## Crystals that contain tin: electron–phonon coupling constant, basal-plane product of resistivity and mean free path and mean nearest-neighbour distance

Calculated with PBEsol in the unnamed plane-wave code, the electron–phonon coupling constant, basal-plane product of resistivity and mean free path and mean nearest-neighbour distance of 11 crystals that contain tin are summarized in the following table.

```
crystal     structure  electron–phonon coupling λ  basal-plane product of resistivity and mean free path (×10⁻¹⁶ Ω m²)  mean nearest-neighbour distance (Å)
AgAuPd2Sn2      P-3m1                        0.61                                                                12.21                               2.7308
AuPdSnSb         P3m1                        0.50                                                                10.28                               2.7524
AuSn        NiAs type                        0.49                                                                10.33                               2.8157
AuRhSn2         P-3m1                        0.43                                                                 8.28                               2.6984
Ag3Sn           P-3m1                        0.41                                                                 8.93                               2.8641
IrSn        NiAs type                        0.34                                                                 9.99                               2.6903
InCu2Sn         P-6m2                        0.33                                                                 8.65                               2.5844
Cu2Sn          P4/nmm                        0.33                                                                 7.71                               2.5556
NiAuPdSn         P3m1                        0.33                                                                11.22                               2.5070
NiSn        NiAs type                        0.27                                                                 6.96                               2.5496
In2Ni3Sn        P-6m2                        0.19                                                                21.04                               2.6029
```

For these crystals, knowing the mean nearest-neighbour distance gives little indication of the basal-plane product of resistivity and mean free path.